### Crystals of space group P4mm that contain tellurium with their computed formation energy, volume per atom and lattice parameter c

For 9 crystals of space group P4mm that contain tellurium, the table gives the formation energy, volume per atom and lattice parameter c. These are calculated values, obtained with r2SCAN in GPAW.

| crystal | formation energy (eV/atom) | volume per atom (Å³) | c (Å) |
|---|---|---|---|
| GaTlTeSe | -0.110 | 27.5 | 9.0630 |
| NaGaTeSe | -0.396 | 24.6 | 8.2473 |
| GaAgTeSe | 0.078 | 23.6 | 7.9445 |
| Rb2Cu2TeSe | -0.639 | 27.2 | 7.9197 |
| K2Cu2TeSe | -0.672 | 25.0 | 7.5787 |
| Na2Cu2TeSe | -0.641 | 20.7 | 6.9796 |
| Li2Cu2TeSe | -0.665 | 17.7 | 6.4987 |
| Cu2Ag2TeSe | -0.056 | 19.0 | 6.2537 |
| Cu3Te2 | -0.059 | 19.6 | 5.9597 |

Looking down the table, you will see that a larger volume per atom mostly comes with a larger lattice parameter c, although not in every case. Compare NaGaTeSe with Rb2Cu2TeSe. The lattice parameter c is 8.2473 Å for NaGaTeSe and 7.9197 Å for Rb2Cu2TeSe, so NaGaTeSe has the larger lattice parameter c. Even so, its volume per atom is smaller: 24.6 Å³ against 27.2 Å³. The lattice parameter c climbs steadily through Li2Cu2TeSe 6.4987 Å, Na2Cu2TeSe 6.9796 Å, K2Cu2TeSe 7.5787 Å, Rb2Cu2TeSe 7.9197 Å, where only one element changes, each time to the next one down the same group.